We calculate the mean nearest-neighbour distance and density of 13 crystals of space group Pmmm with PET-OMAD-S in UPET and collect the values in the table below. The mean atomic mass is not a result of the calculations but follows from the formula. Whether every one of these crystals can be made remains open, since calculations of this kind do not show it. Some exist only on paper.

```
crystal     mean nearest-neighbour distance (Å)  mean atomic mass (u)  density (g/cm³)
TaW3O8                                    1.976                    72           10.677
HfTiW2O8                                  2.000                    60            8.825
Al3CuPtRu                                 2.466                    73            7.690
TaVSi2                                    2.537                    72            8.496
Hf2TaVSi4                                 2.567                    88            9.311
ZrTi2VGe4                                 2.594                    66            6.888
Hf2TaNbSi4                                2.611                    93            9.456
Zr2HfMoSi4                                2.634                    71            7.173
GaIn3P4                                   2.699                    67            5.577
TiTaMo2                                   2.704                   105           11.024
Ta3Al5                                    2.734                    85            8.817
Ge4TeSeS2                                 2.750                    70            5.423
Na6SiTe                                   2.912                    37            1.637
```

TiTaMo2 has the highest density in the table, 11.024 g/cm³, and Na6SiTe the lowest, 1.637 g/cm³. The table shows a tendency for the mean atomic mass to increase with the density. HfTiW2O8 and Zr2HfMoSi4 go against this tendency: HfTiW2O8 has the higher density (8.825 g/cm³ against 7.173 g/cm³), yet its mean atomic mass is lower (60 u against 71 u). Although the atoms of Zr2HfMoSi4 are heavier, Zr2HfMoSi4 is the less dense crystal because they take up more room: 16.5 Å³ per atom against 11.3 Å³ for HfTiW2O8. Density is mean atomic mass divided by volume per atom, so the larger volume outweighs the extra mass. Crystals that contain tantalum (6 of them) reach a mean density of 9.630 g/cm³, against 6.173 g/cm³ for the rest.